Minimum direct gap, density and volume per atom for crystals that contain zirconium

Covered here: 9 crystals that contain zirconium, each with its minimum direct gap, density and volume per atom as calculated by revTPSS in VASP.

| crystal | structure | minimum direct gap (eV) | density (g/cm³) | volume per atom (Å³) |
|---|---|---|---|---|
| BaZr2PbO6 | I4mm | 3.5 | 6.99 | 14.808 |
| Ba2ZrPbO6 | Fm-3m | 2.3 | 7.17 | 15.489 |
| ZrO2 | rutile | 3.7 | 5.25 | 12.983 |
| Sr3Zr2HfO9 | P4/mmm | 3.8 | 5.96 | 14.252 |
| PbZrO3 | cubic perovskite | 2.4 | 7.95 | 14.473 |
| ZrTi3O8 | Immm | 2.2 | 4.48 | 11.208 |
| ZrGe2SnO6 | R3m | 2.8 | 5.34 | 14.019 |
| ZrSnPb2O6 | R3m | 2.9 | 8.32 | 14.380 |
| Li2ZrTeO6 | R3 | 3.6 | 5.06 | 10.796 |

Values of density range from 4.48 g/cm³ for ZrTi3O8 up to 8.32 g/cm³ for ZrSnPb2O6. As a rule, though not always, the entries with a larger volume per atom also show a higher density. Consider BaZr2PbO6 and ZrSnPb2O6. Although the volume per atom of BaZr2PbO6 is larger (14.808 Å³ against 14.380 Å³), its density is lower: 6.99 g/cm³ against 8.32 g/cm³. Mean atomic mass over volume per atom gives the density. For mass in u and volume in Å³, a factor of 1.6605 converts the result to g/cm³. Averaged over the 4 crystals that contain lead, the density is 7.61 g/cm³. For the rest, it is 5.22 g/cm³. Similar volume per atom need not mean similar density: Sr3Zr2HfO9 (14.252 Å³, 5.96 g/cm³) and ZrSnPb2O6 (14.380 Å³, 8.32 g/cm³) show this.